**Computed minimum direct gap and Young's modulus for a set of crystals of two elements**

Using rVV10 as implemented in the unnamed plane-wave code, we computed the minimum direct gap and Young's modulus of 14 crystals of two elements, and the table shows them side by side.

| crystal | minimum direct gap (eV) | Young's modulus (GPa) |
|---|---|---|
| ZrSe2 (Pca2_1) | 0.845 | 80.71 |
| GeTe (Pnma) | 0.723 | 52.89 |
| SnTe (Pnma) | 0.494 | 29.23 |
| CS2 (rutile) | 2.659 | 4.97 |
| ZnI2 (P4_2/nmc) | 1.939 | 22.95 |
| GeCl2 (CdI2 type) | 2.530 | 27.49 |
| SiO2 (CdI2 type) | 5.844 | 137.46 |
| WTe2 (R3m) | 0.996 | 64.42 |
| GaSe (R3m) | 0.306 | 44.99 |
| CO2 (Pa-3) | 6.493 | 12.61 |
| WS2 (R3m) | 1.773 | 95.06 |
| PbCl2 (P3m1) | 2.807 | 20.58 |
| MoO3 (P2_1/m) | 2.708 | 103.27 |
| MoO3 (Pnma) | 2.701 | 103.50 |

- GaSe has the smallest minimum direct gap in the set, 0.306 eV, while that of CO2 is the largest, at 6.493 eV.
- No clear link between minimum direct gap and Young's modulus emerges from these rows.
- With minimum direct gaps of 2.659 eV and 2.701 eV, CS2 and MoO3 (Pnma) are almost level in minimum direct gap, but not in Young's modulus, where they reach 4.97 GPa and 103.50 GPa.
- Those that contain oxygen, 4 in all, reach a mean minimum direct gap of 4.437 eV, while the remaining crystals average 1.507 eV.